This table summarises the density and volume per atom of 13 crystals that contain oxygen. The values are not measured but were calculated with MACE-MPA-0+D3(BJ) in MACE. Of the quantities listed, only the mean atomic mass is independent of the calculations, since it is fixed by the formula.

| crystal | structure | density (g/cm³) | volume per atom (Å³) | mean atomic mass (u) |
|---|---|---|---|---|
| Hf4As2BrClO4 | P1 | 9.067 | 15.92 | 87 |
| ZnHgO2 | P-4m2 | 8.345 | 14.82 | 74 |
| HfGeO4 | F-43m | 3.432 | 25.41 | 53 |
| HfSnO4 | P2_1/c | 8.010 | 12.48 | 60 |
| ScTaO4 | Cmc2_1 | 6.283 | 12.77 | 48 |
| TiSi3O8 | P2/m | 4.228 | 8.51 | 22 |
| KScHf2O6 | Amm2 | 6.457 | 13.81 | 54 |
| HfTiO4 | C2/m | 6.284 | 12.79 | 48 |
| Zr3TiO8 | Amm2 | 5.559 | 11.19 | 37 |
| SiGe2PbO8 | P3m1 | 3.063 | 22.98 | 42 |
| MgHf2O5 | Cmcm | 7.186 | 13.32 | 58 |
| Ba2HfTiO6 | Pmm2 | 7.128 | 13.91 | 60 |
| HfO2 | Pnma | 11.732 | 9.93 | 70 |

As a rule, though with some exceptions, the crystals with a higher density are also those with a higher mean atomic mass. One departure concerns TiSi3O8 and SiGe2PbO8. With a density of 4.228 g/cm³, TiSi3O8 exceeds SiGe2PbO8 (3.063 g/cm³), while its mean atomic mass, at 22 u, is lower than that of SiGe2PbO8, at 42 u. SiGe2PbO8 has the heavier atoms yet the lower density. This is explained by its volume per atom, 22.98 Å³ as opposed to 8.51 Å³ for TiSi3O8, since density is simply the mean atomic mass over the volume per atom. A similar exception is presented by Zr3TiO8 and HfGeO4. Of the two, Zr3TiO8 has the higher density (5.559 g/cm³ and 3.432 g/cm³, respectively), while its mean atomic mass of 37 u is nonetheless lower than the value of 53 u obtained for HfGeO4. The lower density of HfGeO4 relative to Zr3TiO8, despite its heavier atoms, follows from its volume per atom of 25.41 Å³, compared with 11.19 Å³. Density being mean atomic mass over volume per atom, no further explanation is required. The density ranges from 3.063 g/cm³ for SiGe2PbO8 to 11.732 g/cm³ for HfO2.